The following table collects the calculated maximum zone-centre phonon frequency without LO shift, Debye temperature and longitudinal speed of sound of 11 crystals of two elements. The calculations were carried out in LAMMPS at the MEAM level.

<table>
<tr><th>crystal</th><th>structure</th><th>max. phonon at Γ, no LO shift (cm⁻¹)</th><th>elastic Debye temperature (K)</th><th>longitudinal speed of sound (km/s)</th></tr>
<tr><td>Co7Cu</td><td>C2/m</td><td>259</td><td>449.7</td><td>5.76</td></tr>
<tr><td>Co2Ni</td><td>CdI2 type</td><td>268</td><td>472.8</td><td>6.05</td></tr>
<tr><td>MnFe3</td><td>P2/m</td><td>272</td><td>466.8</td><td>5.85</td></tr>
<tr><td>MnFe3</td><td>Cmmm</td><td>272</td><td>458.6</td><td>5.86</td></tr>
<tr><td>Fe5Ni</td><td>C2/m</td><td>274</td><td>434.5</td><td>5.76</td></tr>
<tr><td>Co3Cu2</td><td>Immm</td><td>277</td><td>382.1</td><td>5.19</td></tr>
<tr><td>Ni3Pd</td><td>Cmmm</td><td>291</td><td>410.4</td><td>5.48</td></tr>
<tr><td>FeNi3</td><td>Cu3Au type</td><td>305</td><td>492.3</td><td>6.02</td></tr>
<tr><td>Co2Ni3</td><td>Immm</td><td>328</td><td>473.5</td><td>6.00</td></tr>
<tr><td>Ti5Co11</td><td>P4mm</td><td>353</td><td>434.6</td><td>5.96</td></tr>
<tr><td>Al7Co</td><td>P2/m</td><td>382</td><td>453.9</td><td>6.60</td></tr>
</table>

The Debye temperature and the longitudinal speed of sound tend to rise together across the table. A counterexample is provided by Co2Ni3 and Al7Co. The Debye temperature is 473.5 K for Co2Ni3 and 453.9 K for Al7Co, so that of Co2Ni3 is higher. The longitudinal speed of sound is 6.00 km/s for Co2Ni3 and 6.60 km/s for Al7Co, so that of Co2Ni3 is lower. Of all crystals listed, FeNi3 has the highest Debye temperature (492.3 K) and Co3Cu2 the lowest (382.1 K).